Point defects in crystals that contain hafnium: maximum shift of a host atom, defect formation energy and gap between filled and empty levels

Calculations with PBEsol, run in the unnamed plane-wave code, supply the maximum shift of a host atom, defect formation energy and gap between filled and empty levels of the 9 point defects in crystals that contain hafnium in the table.

\begin{tabular}{lrrrrr}
\hline
crystal & crystal structure & defect & max. shift of a host atom (Å) & defect formation energy (eV) & gap between filled and empty levels (eV) \\
\hline
HfO2 & Pca2\_1 & O vacancy (4-fold site), cell of 23 atoms & 0.071 & 0.893 & 1.346 \\
HfWTe3S & – & S vacancy, sheet, cell of 35 atoms & 0.180 & 3.128 & 0.000 \\
HfSiC2 & Cm & C vacancy (site 4 of 8), cell of 31 atoms & 0.197 & 1.461 & 0.000 \\
Zr2HfTiO8 & C222 & Ti interstitial, cell of 37 atoms & 0.589 & 0.980 & 0.084 \\
HfTiSe4 & Pc & Hf vacancy, cell of 23 atoms & 0.750 & 5.279 & 0.000 \\
Hf2SeS3 & – & Hf vacancy (next to 5 S and 1 Se), sheet, cell of 35 atoms & 2.197 & 6.559 & 1.179 \\
Hf3SnSe2S6 & – & S vacancy (next to 2 Hf and 1 Sn), sheet, cell of 35 atoms & 0.502 & 1.479 & 0.548 \\
ZrHf2TiO8 & P-42m & Cu interstitial, cell of 49 atoms & 0.128 & 4.643 & 0.000 \\
SrHfO3 & Pnma & O vacancy (site 1 of 2), cell of 39 atoms & 0.057 & 6.757 & 0.739 \\
\hline
\end{tabular}

The maximum shift of a host atom varies from crystal to crystal without any evident link to the gap between filled and empty levels. The O vacancy in SrHfO3 has the smallest maximum shift of a host atom of the set and the Hf vacancy in Hf2SeS3 the largest, with 0.057 Å and 2.197 Å.

Each defect is neutral, and its energy counts atoms as exchanged with the pure elements.